## Crystals that contain mercury: calculated density and volume per atom

We calculated the density and volume per atom for 10 crystals that contain mercury and collected the results in the table below. The method was PBE, and the program was the unnamed code. The column with the mean atomic mass was taken from the formulas, not from the calculations.

```
crystal     structure  density (g/cm³)  mean atomic mass (u)  volume per atom (Å³)
BeHg             R-3m            10.69                104.80                 16.29
Hg3F2           P-3m1            10.63                127.95                 19.98
HgF3            Fm-3m             8.99                 64.40                 11.90
Cd3HgO4         Pm-3m             8.99                 75.23                 13.90
Cd3HgTe4       P4/mmm             7.54                131.03                 28.84
InHgSe2        I4/mcm             7.24                118.34                 27.15
HgS          wurtzite             7.18                116.33                 26.92
Ag2HgSiSe4        I-4             5.91                 95.04                 26.71
Cd3HgS4          P3m1             5.27                 83.26                 26.25
RbHg           P6/mmm             3.35                143.03                 70.99
```

The mean atomic mass and the volume per atom tended to move together. Crystals whose mean atomic mass was higher mostly had a volume per atom that was larger. The trend did not hold for every pair. BeHg had the higher mean atomic mass (104.80 u against 83.26 u), yet its volume per atom (16.29 Å³) was smaller than that of Cd3HgS4 (26.25 Å³). The tendency did not hold for Hg3F2 and HgS either. Although Hg3F2 had a higher mean atomic mass (127.95 u, compared with 116.33 u for HgS), its volume per atom (19.98 Å³) was smaller than that of HgS (26.92 Å³). The largest volume per atom in the table belonged to RbHg, with 70.99 Å³, and the smallest to HgF3, with 11.90 Å³.